### Minimum optical phonon frequency, maximum zone-centre phonon frequency without LO shift and shear modulus for a set of crystals of three elements

This table gives the minimum optical phonon frequency, maximum zone-centre phonon frequency without LO shift and shear modulus of 7 crystals of three elements. The figures were calculated, using GFN1-xTB within tblite. The mean atomic mass in the table is not a calculated result. It follows directly from the chemical formula.

```
crystal  structure  min. optical phonon at Γ (cm⁻¹)  mean atomic mass (u)  max. phonon at Γ, no LO shift (cm⁻¹)  shear modulus (GPa)
B4PN3        P-43m                              457                  14.5                               1081.38               240.67
B4AsP3       I-42m                              228                  26.4                                763.34               132.85
ScTi3C4       Cmmm                              187                  29.6                                596.44               110.89
AlB4N5         R3m                              163                  14.0                               1129.02               211.03
Al7GaP8         Pm                               83                  31.6                                385.19                37.06
V4CN3         Pmmm                               75                  32.2                                512.46                83.16
Al3As2P     Cmc2_1                               56                  43.6                                404.69                31.71
```

Of the crystals listed, B4PN3 has the highest shear modulus (240.67 GPa) and Al3As2P the lowest (31.71 GPa). The mean atomic mass and the shear modulus tend to move in opposite directions: a higher mean atomic mass mostly goes with a lower shear modulus. One case running against this is B4PN3, whose mean atomic mass (14.5 u) exceeds that of AlB4N5 (14.0 u) while its shear modulus (240.67 GPa) is higher than that of AlB4N5 (211.03 GPa).